Computed outward shift of the neighbours, maximum shift of a host atom and defect formation energy for aluminium vacancies

For 9 aluminium vacancies, the outward shift of the neighbours, maximum shift of a host atom and defect formation energy given in the table were obtained from MACE-MPA-0 calculations performed with MACE.

```
crystal,crystal structure,defect,mean outward shift of neighbours (Å),max. shift of a host atom (Å),defect formation energy (eV)
Al2AsP,R3m,"Al vacancy (next to 1 As and 3 P), cell of 51 atoms",-0.14,0.4,3.591
Al3Ga4As7,R3m,"Al vacancy (site 1 of 3), cell of 41 atoms",-0.23,0.3,3.303
LaYAl2O6,R32,"Al vacancy, cell of 39 atoms",0.15,0.5,11.168
Be2Al3GaO8,Pm,"Al vacancy (site 1 of 3), cell of 41 atoms",0.15,0.3,11.588
La3Al11,Immm,"Al vacancy (10-fold site), cell of 27 atoms",-0.05,0.2,1.012
AlIn2N3,P3m1,"Al vacancy, cell of 23 atoms",0.35,0.5,7.771
Al5Co4Pt,P4/mmm,"Al vacancy (site 1 of 3), cell of 39 atoms",-0.04,0.1,3.186
Al2GaInO6,Cm,"Al vacancy (4-fold site), cell of 29 atoms",0.30,0.5,12.042
ZnAl6Pd,Pmmm,"Al vacancy (site 1 of 3), cell of 31 atoms",-0.03,0.1,0.589
```

A larger maximum shift of a host atom is mostly found in crystals whose defect formation energy is also higher. For the Al vacancy in Be2Al3GaO8 and the Al vacancy in AlIn2N3 the tendency does not hold. With 11.588 eV, the defect formation energy of the Al vacancy in Be2Al3GaO8 is higher than the 7.771 eV of the Al vacancy in AlIn2N3, yet its maximum shift of a host atom, 0.3 Å, is smaller than 0.5 Å. The defect formation energy ranges from 0.589 eV for the Al vacancy in ZnAl6Pd to 12.042 eV for the Al vacancy in Al2GaInO6.

All defects are neutral, and their energies refer to atoms exchanged with the pure elements.